# Fermi velocity and density of states near the Fermi level for a set of crystals of space group F-43m

For 7 crystals of space group F-43m I computed Fermi velocity and density of states near the Fermi level at the PBEsol level in GPAW 26.7.0. The table gives the values. The crystal structures were relaxed beforehand with PBE. The mean atomic mass is given by the formula and was not part of the calculations.

\begin{tabular}{lrrr}
\hline
crystal & mean Fermi velocity (×10⁵ m/s) & DOS within 0.2 eV of the Fermi level (states/eV per atom) & mean atomic mass (u) \\
\hline
CuAgPtSn & 9.3 & 0.36 & 121 \\
NiCu2Sn & 8.3 & 0.39 & 76 \\
CuPdPtSn & 8.4 & 0.42 & 121 \\
InCuPtSn & 7.5 & 0.49 & 123 \\
GaNiCuPd & 5.5 & 0.54 & 75 \\
MnGaPtRu & 2.0 & 0.61 & 105 \\
GaFeNiPt & 2.9 & 0.99 & 95 \\
\hline
\end{tabular}

Of all the crystals, GaFeNiPt has the highest density of states near the Fermi level, at 0.99 states/eV per atom, and CuAgPtSn has the lowest, at 0.36 states/eV per atom. The density of states near the Fermi level and the Fermi velocity tend to move in opposite directions: a higher density of states near the Fermi level usually comes with a lower Fermi velocity.

An exception is CuPdPtSn: its density of states near the Fermi level (0.42 states/eV per atom) is higher than that of NiCu2Sn (0.39 states/eV per atom), yet its Fermi velocity (8.4 ×10⁵ m/s) is higher than that of NiCu2Sn (8.3 ×10⁵ m/s). The mean density of states near the Fermi level is 0.41 states/eV per atom for the 4 crystals that contain tin and 0.71 states/eV per atom for those that do not.